Density and elastic constant C33, computed for crystals that contain platinum

We calculated density and elastic constant C33 for 11 crystals that contain platinum with PBE, using the unnamed code, and put the results in the table below.

<table>
<tr><th>crystal</th><th>structure</th><th>density (g/cm³)</th><th>C33 (GPa)</th></tr>
<tr><td>MnPtF6</td><td>R-3</td><td>5.191</td><td>63.4</td></tr>
<tr><td>PtRu5</td><td>P-6m2</td><td>13.754</td><td>549.6</td></tr>
<tr><td>CsKPtBr3Cl3</td><td>R3m</td><td>3.954</td><td>17.6</td></tr>
<tr><td>LaAl3Pt</td><td>I4mm</td><td>6.683</td><td>151.3</td></tr>
<tr><td>NiPtF6</td><td>R-3</td><td>5.992</td><td>92.3</td></tr>
<tr><td>Al3NiPt</td><td>P3m1</td><td>7.337</td><td>285.1</td></tr>
<tr><td>CsRbPtBr3Cl3</td><td>R3m</td><td>4.128</td><td>16.3</td></tr>
<tr><td>PdPtF6</td><td>R-3</td><td>5.986</td><td>67.2</td></tr>
<tr><td>HfPtBi</td><td>I4mm</td><td>14.146</td><td>99.0</td></tr>
<tr><td>ZnPtF6</td><td>R-3</td><td>5.831</td><td>78.0</td></tr>
<tr><td>AlInPt5</td><td>P4/mmm</td><td>15.887</td><td>217.6</td></tr>
</table>

The range of elastic constant C33 runs from 16.3 GPa for CsRbPtBr3Cl3 up to 549.6 GPa for PtRu5. In most cases, a crystal with a higher density also has a higher elastic constant C33. HfPtBi and Al3NiPt don't follow the trend. The density of HfPtBi is 14.146 g/cm³, that of Al3NiPt 7.337 g/cm³, yet HfPtBi has the lower elastic constant C33: 99.0 GPa against 285.1 GPa. Compare AlInPt5 with PtRu5 as well: AlInPt5 has a higher density, 15.887 g/cm³ against 13.754 g/cm³, and still its elastic constant C33 of 217.6 GPa is lower than the 549.6 GPa we get for PtRu5.